Bromine-doped crystals: calculated distance to the site's neighbours and change in volume per atom

For 6 bromine-doped crystals, the distance to the site's neighbours and change in volume per atom were calculated with MACE-MPA-0. The program used was MACE 0.3.16. The table below shows the results.

\begin{tabular}{lrrrr}
\hline
crystal & crystal structure & defect & mean distance to neighbours (Å) & change in volume (\%) \\
\hline
TiO2 & P4\_2/mnm & Br-doped, cell of 48 atoms & 2.48 & 5.633 \\
C & diamond & Br-doped, cell of 54 atoms & 1.85 & 4.988 \\
MnS & R-3m & Br-doped, cell of 28 atoms & 2.81 & 3.889 \\
FeS2 & Pnnm & Br-doped, +2\% biaxial strain in the (001) plane, cell of 24 atoms & 2.42 & 1.224 \\
MgCdTe2 & P3m1 & Br-doped, cell of 36 atoms & 3.07 & 0.010 \\
PdTe & NiAs type & Br-doped, cell of 48 atoms & 2.91 & -0.105 \\
\hline
\end{tabular}

Br-doped MgCdTe2 has the largest distance to the site's neighbours, 3.07 Å. Br-doped C has the smallest, 1.85 Å. The distance to the site's neighbours and the change in volume per atom tend to move in opposite directions: a larger distance to the site's neighbours usually goes with a smaller change in volume per atom. Br-doped TiO2 and Br-doped C do not follow this tendency. Br-doped TiO2 has the larger distance to the site's neighbours (2.48 Å against 1.85 Å), but its change in volume per atom is larger (5.633 % against 4.988 %).